Calculated elastic constant C44, elastic constant C12, density and transverse speed of sound for crystals that contain lanthanum

The elastic constant C44, elastic constant C12, density and transverse speed of sound shown for the following 6 crystals that contain lanthanum were obtained by calculation, with PBE as the method and VASP as the code.

```
crystal    structure  C44 (GPa)  C12 (GPa)  density (g/cm³)  transverse speed of sound (km/s)
LaGa2BiO6     P4/mmm      95.19      115.9              8.1                               3.4
LaLuGa2O6     P4/mmm      78.33      125.7              7.9                               3.4
La2PN         P4/mmm      45.42       62.0              5.7                               3.1
LaAs       rock salt      29.05       23.1              6.0                               2.6
La3AlGe        Pm-3m      11.14        9.5              4.6                               2.1
Li2LaCd      Heusler       8.19       25.8              4.7                               1.4
```

At 8.1 g/cm³, the density of LaGa2BiO6 is the highest in the set. At the other end is La3AlGe, with 4.6 g/cm³. Crystals with a higher density tend to have a higher elastic constant C44 as well. For LaAs and La2PN, the relation is reversed. The density of LaAs is higher (6.0 g/cm³ against 5.7 g/cm³), but its elastic constant C44 is lower (29.05 GPa against 45.42 GPa).